The following table gives calculated elastic constant C13 and Poisson's ratio for 9 crystals that contain boron. The calculations used MACE-MPA-0 as implemented in MACE.

| crystal | C13 (GPa) | Poisson's ratio |
|---|---|---|
| Al2CuB6 (R-3m) | 91 | 0.38 |
| BaCu2B2O6 (I4/mcm) | 17 | 0.32 |
| Al5B2As5P2 (R3m) | 52 | 0.32 |
| AlGaBP3 (P3m1) | 56 | 0.32 |
| B3SbAsP (P3m1) | 93 | 0.31 |
| Al2GaB3P6 (P3m1) | 51 | 0.29 |
| AlBO3 (R-3c) | 93 | 0.25 |
| Zr2BC (P4/mmm) | 99 | 0.24 |
| TaB2 (P6/mmm) | 154 | 0.15 |

The Poisson's ratio is highest for Al2CuB6, with 0.38, and lowest for TaB2, with 0.15. As the Poisson's ratio increases, the elastic constant C13 tends to decrease. Al2CuB6 has a higher Poisson's ratio than Al2GaB3P6 (0.38 against 0.29), yet its elastic constant C13 is higher, at 91 GPa against 51 GPa. The mean Poisson's ratio is 0.31 for the 5 crystals that contain aluminium and 0.26 for all other crystals in the table.